For 14 crystals of space group R3m that contain carbon, the table gives the basal-plane Drude plasma energy and lattice parameter a as calculated with PBEsol in the unnamed code.

```
crystal   basal-plane Drude plasma energy (eV)  a (Å)
TiTaVC2                                   2.66   3.03
TiWMoC2                                   3.78   3.00
ZrTiC                                     3.85   3.19
TiVCN                                     5.50   2.94
Ti3CN                                     3.08   3.02
TiNbCN                                    7.10   3.06
WMoC                                      6.67   2.96
TaNbMoC2                                  5.25   3.09
TaVWC2                                    5.09   3.02
TaWC                                      5.71   3.03
Ti2AlC                                    4.21   3.03
TiTaCN                                    7.45   3.06
NbAlC                                     4.04   3.09
Zr2CN                                     3.86   3.53
```

TiTaCN has the highest basal-plane Drude plasma energy in the table, 7.45 eV, and TiTaVC2 has the lowest basal-plane Drude plasma energy, 2.66 eV. The lattice parameter a does not follow the basal-plane Drude plasma energy in any clear way across these crystals. We follow one element down its group in TiVCN 5.50 eV, TiNbCN 7.10 eV, TiTaCN 7.45 eV. The basal-plane Drude plasma energy rises at every step.